This table gives calculated electron affinity and band gap for 17 films that contain phosphorus. The calculations used HSE06 and were run in VASP 6.6.1. Before the calculations, each structure was relaxed with r2SCAN.

| crystal | crystal structure | film | electron affinity (eV) | band gap (eV) |
|---|---|---|---|---|
| SrCaPCl(110) | P4/mmm | 6.1 Å | 1.99 | 2.024 |
| GaP(0001) | R-3m | 6.4 Å | 2.60 | 2.647 |
| BaCdPF(100) | P4/nmm | 6.6 Å | 2.60 | 1.471 |
| Sr2Au2AsP(11-20) | P-6m2 | 4.4 Å | 2.61 | 1.316 |
| AlIn2SbP2(010) | Imm2 | 4.3 Å | 3.25 | 1.644 |
| AlInP2(100) | Pmn2_1 | 8.0 Å | 3.42 | 2.669 |
| GaInP2(11-20) | P3m1 | 8.0 Å | 3.42 | 2.405 |
| In3As2P(100) | Imm2 | 8.5 Å | 3.73 | 1.667 |
| TaNbP2(010) | Pc | 14.1 Å | 3.81 | 0.218 |
| AlGa3InP5(11-20) | R3m | 7.8 Å | 3.84 | 2.011 |
| Al5SbAs2P2(010) | Imm2 | 8.1 Å | 4.01 | 1.339 |
| AlTlAsP(11-20) | P3m1 | 12.3 Å | 4.04 | 1.082 |
| In3SbAsP(010) | Imm2 | 6.6 Å | 4.26 | 0.799 |
| AlGeP(11-20) | P3m1 | 7.8 Å | 4.38 | 1.070 |
| In5AsP3N(010) | Imm2 | 6.1 Å | 4.46 | 0.697 |
| B3AsP2(11-20) | P3m1 | 6.5 Å | 4.76 | 1.370 |
| Al5SbAs3P(11-20) | R3m | 6.1 Å | 4.81 | 0.765 |

Of all entries, AlInP2(100) has the largest band gap (2.669 eV) and TaNbP2(010) the smallest band gap (0.218 eV). The electron affinity mostly goes down as the band gap goes up.

B3AsP2(11-20) and TaNbP2(010) go against this. B3AsP2(11-20) has the larger band gap (1.370 eV against 0.218 eV), yet its electron affinity is larger (4.76 eV against 3.81 eV). Sr2Au2AsP(11-20) and Al5SbAs2P2(010) are almost level in band gap, at 1.316 eV and 1.339 eV. In electron affinity they are well apart, at 2.61 eV and 4.01 eV. The 3 crystals that contain gallium have a mean band gap of 2.354 eV, the rest one of 1.295 eV.